This table brings together 7 crystals that contain yttrium and their maximum zone-centre phonon frequency without LO shift and longitudinal speed of sound. The numbers come from PET-OMat-S calculations run in UPET.

\begin{tabular}{lrrr}
\hline
crystal & structure & max. phonon at Γ, no LO shift (cm⁻¹) & longitudinal speed of sound (km/s) \\
\hline
ErYCdAg & F-43m & 131.59 & 3.459 \\
GdYBi2 & R-3m & 146.32 & 3.155 \\
YMgAuSn & F-43m & 179.62 & 3.322 \\
YSc2InN4 & Pmmm & 589.08 & 7.421 \\
Y3Al2InN6 & P31m & 667.17 & 6.219 \\
YTiO3 & cubic perovskite & 676.61 & 6.788 \\
YScAl2N4 & R3m & 684.90 & 8.767 \\
\hline
\end{tabular}

The maximum zone-centre phonon frequency without LO shift ranges from 131.59 cm⁻¹ for ErYCdAg up to 684.90 cm⁻¹ for YScAl2N4. If you sort the crystals by longitudinal speed of sound, the maximum zone-centre phonon frequency without LO shift generally climbs along with it, if not at every single step. Not all crystals follow this pattern. The longitudinal speed of sound is higher for ErYCdAg (3.459 km/s) than for GdYBi2 (3.155 km/s), whereas the maximum zone-centre phonon frequency without LO shift of ErYCdAg (131.59 cm⁻¹) is lower than that of GdYBi2 (146.32 cm⁻¹).